Table of density and mean nearest-neighbour distance for crystals of space group P4/mmm

The density and mean nearest-neighbour distance of 17 crystals of space group P4/mmm were calculated with PBEsol in the unnamed code and are tabulated below. Mean atomic masses derive from the formulas, not from the calculations.

| crystal | density (g/cm³) | mean atomic mass (u) | mean nearest-neighbour distance (Å) |
|---|---|---|---|
| TiAl6Mo | 4.2 | 38.21 | 2.6768 |
| Sr2HfRuO6 | 7.2 | 55.08 | 2.1455 |
| Sc2PtIr | 11.8 | 119.30 | 2.7878 |
| GaNi5As | 8.8 | 62.59 | 2.3625 |
| CsKNb2O6 | 5.7 | 45.38 | 2.1858 |
| WSO6 | 5.4 | 38.99 | 1.7603 |
| MgHf2IN3 | 8.9 | 78.60 | 2.2786 |
| FeNiPd2 | 10.5 | 81.84 | 2.6196 |
| CaTi2PbO6 | 6.2 | 43.90 | 2.0873 |
| Sb | 7.0 | 121.76 | 3.0468 |
| Zn3InSe3S | 6.3 | 72.49 | 2.6484 |
| MgZnO2 | 5.3 | 30.42 | 2.1180 |
| ZrSiO4 | 5.4 | 30.55 | 2.0614 |
| VAu3 | 16.5 | 160.46 | 2.7635 |
| La2AlNiO6 | 7.1 | 45.95 | 2.0365 |
| K3Ta2NbS9 | 4.3 | 57.38 | 2.6015 |
| WMo3 | 12.7 | 117.92 | 2.7156 |

The highest density, 16.5 g/cm³, belongs to VAu3, the lowest, 4.2 g/cm³, to TiAl6Mo. Density and mean atomic mass tend to rise together, a higher density mostly going with a higher mean atomic mass. MgHf2IN3 departs from this: its density is higher than that of Sb (8.9 g/cm³ against 7.0 g/cm³), yet its mean atomic mass is lower (78.60 u against 121.76 u). In Sb the volume per atom is 28.683 Å³, against 14.709 Å³ in MgHf2IN3. This difference makes Sb less dense than MgHf2IN3, even though its atoms are heavier.